Calculations with PBEsol, run in GPAW, provide the surface energy, work function, mean nearest-neighbour distance and density of states near the Fermi level of the 9 films with (100) faces below.

\begin{tabular}{lrrrrrr}
\hline
crystal & crystal structure & film & surface energy (J/m²) & work function (eV) & mean nearest-neighbour distance (Å) & DOS within 0.2 eV of the Fermi level (states/eV per atom) \\
\hline
HfNiGe2(100) & Pmn2\_1 & 7.8 Å & 1.459 & 4.252 & 2.4695 & 0.57 \\
Hf3Si2(100) & P4/mbm & 3.5 Å & 2.630 & 3.912 & 2.6271 & 1.25 \\
Re2SiGe(100) & P2\_1 & 9.6 Å & 2.186 & 4.537 & 2.4631 & 0.69 \\
CuPd3(100) & I4/mmm & 5.7 Å & 1.904 & 5.135 & 2.6425 & 1.42 \\
SrPd2Ge2(100) & I4/mmm & 6.6 Å & 1.035 & 3.692 & 2.6073 & 0.54 \\
TaGa3(100) & I4/mmm & 7.6 Å & 1.704 & 4.523 & 2.6686 & 0.48 \\
CoNiSi4(100) & P4/nmm & 3.8 Å & 1.731 & 4.715 & 2.2829 & 0.52 \\
SrAl4(100) & I4/mmm & 11.0 Å & 0.900 & 3.726 & 2.7836 & 0.39 \\
YPt(100) & Pnma & 10.4 Å & 1.475 & 2.569 & 2.8295 & 0.66 \\
\hline
\end{tabular}

Hf3Si2(100) shows the highest surface energy in the table, at 2.630 J/m², while SrAl4(100) shows the lowest surface energy, at 0.900 J/m². A higher density of states near the Fermi level generally goes along with a higher surface energy in this table, although the trend is not strict. Compared with TaGa3(100), HfNiGe2(100) has a higher density of states near the Fermi level (0.57 states/eV per atom against 0.48 states/eV per atom) and still a surface energy that is lower (1.459 J/m² against 1.704 J/m²). The tendency fails for YPt(100) and CoNiSi4(100) too. Here YPt(100) has the higher density of states near the Fermi level, 0.66 states/eV per atom against 0.52 states/eV per atom, but its surface energy (1.475 J/m²) is lower than that of CoNiSi4(100) (1.731 J/m²). The 3 crystals that contain silicon have a mean surface energy of 2.182 J/m², the others a mean of 1.413 J/m².